The table below gives the formation energy and minimum optical phonon frequency for 8 crystals of space group R-3, all of them calculated with PET-OMAD-S in UPET 0.3.1.

```
crystal    formation energy (eV/atom)  min. optical phonon at Γ (cm⁻¹)
InAg6AuS4                       0.028                               19
NbAl10W                        -0.195                              129
TaNbAl10                       -0.212                              135
TiNbAl10                       -0.225                              142
AlInS3                         -0.830                               73
La2WS6                         -1.191                              -28
ScNbSe3                        -1.219                              -49
ScNbS3                         -1.498                              -49
```

Of the crystals in the table, InAg6AuS4 has the highest formation energy, 0.028 eV/atom, and ScNbS3 has the lowest, -1.498 eV/atom. On the whole, the minimum optical phonon frequency rises with the formation energy: where the formation energy is higher, the minimum optical phonon frequency is mostly higher too. This does not hold for InAg6AuS4 and TiNbAl10. Although InAg6AuS4 has the higher formation energy (0.028 eV/atom against -0.225 eV/atom), its minimum optical phonon frequency (19 cm⁻¹) is lower than that of TiNbAl10 (142 cm⁻¹).

In the phonon table, I list imaginary frequencies as negative numbers. Any negative entry therefore indicates that the structure is not stable in this form.